Calculated band gap, effective hole mass and effective electron mass: crystals that contain magnesium

This table gives calculated values of the band gap, effective hole mass and effective electron mass for 9 crystals that contain magnesium. All values come from LDA calculations run in GPAW 26.7.0.

| crystal | structure | band gap (eV) | hole mass (mₑ) | electron mass (mₑ) |
|---|---|---|---|---|
| MgCd2Te3 | P3m1 | 1.1 | 0.20 | 0.087 |
| MgCdHgS3 | P3m1 | 0.7 | 0.25 | 0.100 |
| Mg3Cd4HgSe8 | Pm | 0.7 | 0.25 | 0.088 |
| NaMgSb | P4/nmm | 1.0 | 0.39 | 0.391 |
| Mg2AlCuTe4 | I-42m | 1.5 | 0.44 | 0.140 |
| Mg2Cd2SeS3 | Pmm2 | 1.6 | 0.45 | 0.174 |
| CaMgO2 | R-3m | 4.3 | 0.89 | 0.681 |
| MgZnO2 | R-3m | 2.9 | 1.06 | 0.291 |
| MgGeO3 | R-3 | 4.2 | 1.99 | 0.351 |

Crystals with a larger effective hole mass tend to have a larger band gap as well. Not every pair fits. Take MgCdHgS3 (effective hole mass 0.25 mₑ, band gap 0.7 eV) and MgCd2Te3 (effective hole mass 0.20 mₑ, band gap 1.1 eV): MgCdHgS3 has the larger effective hole mass, yet its band gap is smaller. If you split the table into the 3 crystals that contain oxygen and the rest, the mean band gap is 3.8 eV for the first group and 1.1 eV for the second.